The table lists the band gap, effective electron mass and formation energy of 13 crystals that contain calcium, calculated with r2SCAN in GPAW 26.7.0. The column of mean atomic mass follows from composition alone.

```json
[
  {"crystal": "CaTe2", "structure": "Pa-3", "mean atomic mass (u)": 98.4, "band gap (eV)": 2.1, "electron mass (mₑ)": 1.18, "formation energy (eV/atom)": -1.2057},
  {"crystal": "K2CaMgF6", "structure": "Fm-3m", "mean atomic mass (u)": 25.7, "band gap (eV)": 7.7, "electron mass (mₑ)": 0.54, "formation energy (eV/atom)": -3.6250},
  {"crystal": "CaMgNCl", "structure": "I-4m2", "mean atomic mass (u)": 28.5, "band gap (eV)": 2.0, "electron mass (mₑ)": 0.26, "formation energy (eV/atom)": -1.3171},
  {"crystal": "CaY4CdSe8", "structure": "F-43m", "mean atomic mass (u)": 81.4, "band gap (eV)": 1.7, "electron mass (mₑ)": 0.32, "formation energy (eV/atom)": -1.9936},
  {"crystal": "Ca4BiSbO", "structure": "Cmcm", "mean atomic mass (u)": 72.4, "band gap (eV)": 1.2, "electron mass (mₑ)": 0.25, "formation energy (eV/atom)": -1.7842},
  {"crystal": "SrCaHf2O6", "structure": "P4/mmm", "mean atomic mass (u)": 58.1, "band gap (eV)": 4.3, "electron mass (mₑ)": 0.50, "formation energy (eV/atom)": -3.5414},
  {"crystal": "CaCdC2O6", "structure": "P2_1/c", "mean atomic mass (u)": 27.3, "band gap (eV)": 4.4, "electron mass (mₑ)": 0.77, "formation energy (eV/atom)": -1.9560},
  {"crystal": "CaZnIN", "structure": "R3m", "mean atomic mass (u)": 61.6, "band gap (eV)": 0.7, "electron mass (mₑ)": 0.18, "formation energy (eV/atom)": -0.7110},
  {"crystal": "Ca2Mg4Bi3P", "structure": "P3m1", "mean atomic mass (u)": 83.5, "band gap (eV)": 1.0, "electron mass (mₑ)": 0.47, "formation energy (eV/atom)": -0.7684},
  {"crystal": "Ca2FeH6", "structure": "Fm-3m", "mean atomic mass (u)": 15.8, "band gap (eV)": 2.0, "electron mass (mₑ)": 1.08, "formation energy (eV/atom)": -0.5978},
  {"crystal": "Ca2NF", "structure": "P-3m1", "mean atomic mass (u)": 28.3, "band gap (eV)": 1.9, "electron mass (mₑ)": 0.39, "formation energy (eV/atom)": -2.1194},
  {"crystal": "BaCaTi2O6", "structure": "P4/mmm", "mean atomic mass (u)": 36.9, "band gap (eV)": 2.2, "electron mass (mₑ)": 0.62, "formation energy (eV/atom)": -3.3618},
  {"crystal": "BaCa3Zr4O12", "structure": "P-42m", "mean atomic mass (u)": 40.7, "band gap (eV)": 4.3, "electron mass (mₑ)": 0.88, "formation energy (eV/atom)": -3.5330}
]
```

- The effective electron mass ranges from 0.18 mₑ for CaZnIN to 1.18 mₑ for CaTe2.
- Crystals with a larger effective electron mass tend to have a larger band gap.
- The tendency does not hold for CaTe2 and K2CaMgF6. The effective electron mass of CaTe2 is larger, 1.18 mₑ against 0.54 mₑ, but its band gap, 2.1 eV, is smaller than that of K2CaMgF6, 7.7 eV.
- The mean effective electron mass is 0.28 mₑ among the 3 crystals that contain nitrogen and 0.66 mₑ among the others.